**Crystals of space group C2/m that contain tungsten and their calculated densities of states near the Fermi level**

Listed here are 17 crystals of space group C2/m that contain tungsten with their densities of states near the Fermi level, calculated at the LAK level using VASP. The structures used here had previously been relaxed with r2SCAN. The mean atomic mass is fixed by the formula of each crystal and is therefore not a calculated result.

| crystal | DOS within 0.2 eV of the Fermi level (states/eV per atom) | mean atomic mass (u) |
|---|---|---|
| TiAl6W | 0.18 | 49 |
| ZrAlW2C4 | 0.29 | 67 |
| ZrTiW2C4 | 0.29 | 69 |
| ZrNbW2C4 | 0.24 | 75 |
| Hf2TiWC4 | 0.29 | 80 |
| Hf2VWC4 | 0.35 | 80 |
| WP2 | 0.26 | 82 |
| ZrHf2WC4 | 0.28 | 85 |
| Hf2NbWC4 | 0.30 | 85 |
| ZrHfW2C4 | 0.26 | 86 |
| Nb4W2C3 | 0.40 | 86 |
| Hf2TaWC4 | 0.30 | 96 |
| WAs2 | 0.33 | 111 |
| W3Mo2 | 0.43 | 149 |
| Ag3W5 | 0.64 | 155 |
| NbW6 | 0.33 | 171 |
| TaW6 | 0.31 | 183 |

Ag3W5 has the highest density of states near the Fermi level in the table, at 0.64 states/eV per atom, while TiAl6W has the lowest, at 0.18 states/eV per atom. A higher mean atomic mass usually goes together with a higher density of states near the Fermi level in this table. The tendency does not hold for ZrHfW2C4 and Hf2VWC4. The mean atomic mass is 86 u for ZrHfW2C4 and 80 u for Hf2VWC4, so it is higher for ZrHfW2C4, whereas the density of states near the Fermi level of ZrHfW2C4 (0.26 states/eV per atom) is lower than that of Hf2VWC4 (0.35 states/eV per atom).

Such calculations cannot establish that all of these crystals can be made. Some of them have only been described on paper.